## Table of band gaps for crystals of space group I-4

Here we look at 11 crystals of space group I-4. Their band gaps were calculated with r2SCAN in VASP and are given in the table. We took the crystal structures as relaxed beforehand with PBEsol. The mean atomic mass simply follows from each formula and does not come from the calculations.

| crystal | mean atomic mass (u) | band gap (eV) |
|---|---|---|
| LiSiBO4 | 15.69 | 7.296 |
| Lu2NbVO8 | 51.81 | 3.058 |
| InPS4 | 45.67 | 2.779 |
| Al2CdSe4 | 68.89 | 2.705 |
| Si5PbN8 | 32.83 | 2.538 |
| AlGaCdTe4 | 102.79 | 1.611 |
| AlGaHgTe4 | 115.38 | 1.434 |
| MgCdSn2P4 | 62.25 | 1.360 |
| LiIn2AgTe4 | 106.86 | 1.302 |
| CdAg2GeSe4 | 89.58 | 0.465 |
| AlGaInBiSb4 | 113.44 | 0.000 |

Of the crystals in the table, LiSiBO4 has the largest band gap, at 7.296 eV, and AlGaInBiSb4 has the smallest band gap, at 0.000 eV. Crystals with a larger band gap mostly have a lower mean atomic mass. The tendency does not hold everywhere. Compare AlGaHgTe4 and CdAg2GeSe4: the band gap is 1.434 eV for AlGaHgTe4 and 0.465 eV for CdAg2GeSe4, while the mean atomic mass is 115.38 u for AlGaHgTe4 and 89.58 u for CdAg2GeSe4, so the mean atomic mass of AlGaHgTe4 is higher. The tendency does not hold for Lu2NbVO8 and Si5PbN8 either. The band gap is larger for Lu2NbVO8 (3.058 eV) than for Si5PbN8 (2.538 eV), but the mean atomic mass of Lu2NbVO8 is higher, 51.81 u as opposed to 32.83 u. The 3 crystals that contain gallium have a mean band gap of 1.015 eV, the others one of 2.688 eV.